### Maximum zone-centre phonon frequency without LO shift and Debye temperature computed for a set of crystals that contain antimony

Each of the 15 crystals that contain antimony in the table was calculated with PET-MAD-S 1.6 in UPET, and the table gives the resulting maximum zone-centre phonon frequency without LO shift and Debye temperature.

| crystal | structure | max. phonon at Γ, no LO shift (cm⁻¹) | elastic Debye temperature (K) |
|---|---|---|---|
| GaBSbN | Pmn2_1 | 887.40 | 477.2 |
| Na2LiSb3S6 | P2/m | 341.13 | 344.3 |
| Al5Ga3Sb4As4 | Cm | 400.58 | 298.1 |
| Al2GaSb2As | Cm | 338.09 | 292.9 |
| MgSiSbAs | I2_12_12_1 | 362.21 | 288.6 |
| CaZn2SbP | Pmmm | 314.13 | 280.0 |
| AlIn2SbP2 | Imm2 | 367.18 | 278.3 |
| Ga6Sb5As | Cm | 237.84 | 260.9 |
| Al2GaSb3 | P3m1 | 322.92 | 258.3 |
| In5Sb2AsN2 | C2 | 482.10 | 250.7 |
| AlGa4Sb5 | I-4m2 | 327.15 | 247.1 |
| GaIn2Sb2As | Imm2 | 155.24 | 210.2 |
| GaIn4Sb5 | Cm | 199.09 | 205.6 |
| Sc2Sb2Te5Se | Pm | 240.78 | 193.8 |
| Ag3SbTe4 | C2/m | 160.31 | 143.5 |

As a rule, though not without exceptions, the Debye temperature is higher for crystals whose maximum zone-centre phonon frequency without LO shift is higher. The comparison of In5Sb2AsN2 with Al2GaSb2As runs against the tendency: the maximum zone-centre phonon frequency without LO shift of In5Sb2AsN2 is higher (482.10 cm⁻¹ against 338.09 cm⁻¹), whereas its Debye temperature is lower (250.7 K against 292.9 K). In Debye temperature, the table spans from Ag3SbTe4, at 143.5 K, up to GaBSbN, at 477.2 K.